### Crystals of four elements and their minimum optical phonon frequency, band gap and effective electron mass

Below, 9 crystals of four elements are compared by their minimum optical phonon frequency, band gap and effective electron mass. Every entry is a calculated result, obtained with vdW-DF-C09 in SIESTA 5.4.2.

```
crystal             min. optical phonon at Γ (cm⁻¹)  band gap (eV)  electron mass (mₑ)
Ba2TiSnO6 (Fm-3m)                               128            2.7               0.448
Li2TaSbO6 (R-3)                                  64            2.6               0.618
ScAlIn2O6 (R3)                                  149            2.5               0.290
ScAlBi2O6 (R3)                                  102            1.7               1.179
Li2ZnSnS4 (I-42m)                                90            1.7               0.256
LiSbSO (R3m)                                     13            1.5               0.455
LiSbSeO (R3m)                                   −89            1.3               0.367
InBSbP (R3m)                                     60            0.5               0.327
MgPb2TeSe2 (P-3m1)                               53            0.5               0.220
```

The table shows a tendency for the minimum optical phonon frequency to grow as the band gap grows. The tendency does not hold for Li2TaSbO6 and ScAlBi2O6. Of the two, Li2TaSbO6 has the larger band gap, at 2.6 eV compared with 1.7 eV. Its minimum optical phonon frequency, however, is lower: 64 cm⁻¹ compared with 102 cm⁻¹. Among the 4 entries that contain antimony, the mean minimum optical phonon frequency is 12 cm⁻¹. Among the other entries, it is 104 cm⁻¹.

A negative value in this table denotes an imaginary phonon frequency. An imaginary frequency indicates that the structure is not stable in this form.